Using SCAN in VASP 6.6.1, we obtained the ionisation energy and band gap of 15 films with (100) faces. The table shows them. Structural relaxation was done separately, with PBE.

| crystal | crystal structure | film | ionisation energy (eV) | band gap (eV) |
|---|---|---|---|---|
| GaIn4As5(100) | Imm2 | 4.3 Å | 5.3 | 1.680 |
| In2SeS(100) | Pmn2_1 | 4.1 Å | 5.8 | 1.325 |
| SiGe2Sn(100) | C2/m | 20.5 Å, H-capped | 4.4 | 0.190 |
| SrHfO3(100) | I4/mcm | 5.8 Å | 5.6 | 4.048 |
| ZrHfO4(100) | I-4m2 | 8.1 Å | 7.1 | 4.398 |
| Si2Sn(100) | I-4m2 | 6.2 Å, H-capped | 4.8 | 1.200 |
| GeO2(100) | rutile | 20.1 Å | 8.7 | 2.017 |
| LiBeAs(100) | P4/nmm | 9.4 Å | 4.4 | 1.382 |
| SiO2(100) | rutile | 16.9 Å | 9.0 | 5.267 |
| AlGa2Sb2As(100) | Imm2 | 8.6 Å | 4.9 | 0.592 |
| Si5Ge(100) | Imm2 | 3.9 Å, H-capped | 5.3 | 2.363 |
| YTaO4(100) | I-4m2 | 8.0 Å | 6.9 | 3.957 |
| VAlO4(100) | I-4m2 | 7.4 Å | 8.4 | 1.543 |
| CsLiBr2(100) | P4/nmm | 15.7 Å | 6.3 | 4.912 |
| SnPbSe2(100) | P4/nmm | 8.7 Å | 4.6 | 1.000 |

Crystals with a larger band gap tend to have a higher ionisation energy. An exception is SrHfO3(100). Its band gap of 4.048 eV is larger than the 1.543 eV of VAlO4(100). Its ionisation energy of 5.6 eV is lower than the 8.4 eV of VAlO4(100). For the 6 crystals that contain oxygen, the ionisation energy averages 7.6 eV. The remaining crystals average 5.1 eV.